The volume per atom and density shown below were computed for 13 crystals that contain sulfur using r2SCAN in VASP. Note that the mean atomic mass is determined by the composition, not by the calculations.

```
crystal,structure,volume per atom (Å³),mean atomic mass (u),density (g/cm³)
Li2S,antifluorite,15.28,15.31,1.7
MgS,Imm2,22.62,28.18,2.1
MgS,P6_3mc,22.59,28.18,2.1
Si2S,P6_3/mmc,15.94,29.41,3.1
CaS,rock salt,23.22,36.07,2.6
SnS2,CdI2 type,24.34,60.94,4.2
ZrS,rock salt,17.83,61.64,5.7
MoS,CsCl type,15.23,64.00,7.0
As3S,Cu3Au type,18.33,64.21,5.8
Cd2SeS,P3m1,27.21,83.96,5.1
PtS2,fluorite,17.57,86.40,8.2
HgS2,rutile,28.19,88.24,5.2
HgS,rock salt,21.11,116.33,9.2
```

In most cases, a crystal with a higher density than another also has a higher mean atomic mass. Among the departures from this tendency is MoS. Its density of 7.0 g/cm³ exceeds the 5.2 g/cm³ of HgS2, whereas its mean atomic mass (64.00 u) is lower than the 88.24 u found for HgS2. The lower density of HgS2 follows from the space its atoms occupy. Its volume per atom is 28.19 Å³, compared with 15.23 Å³ for MoS, and this outweighs the heavier atoms, because density is mean atomic mass over volume per atom. At one end of the range stands HgS, with a density of 9.2 g/cm³, and at the other Li2S, with 1.7 g/cm³.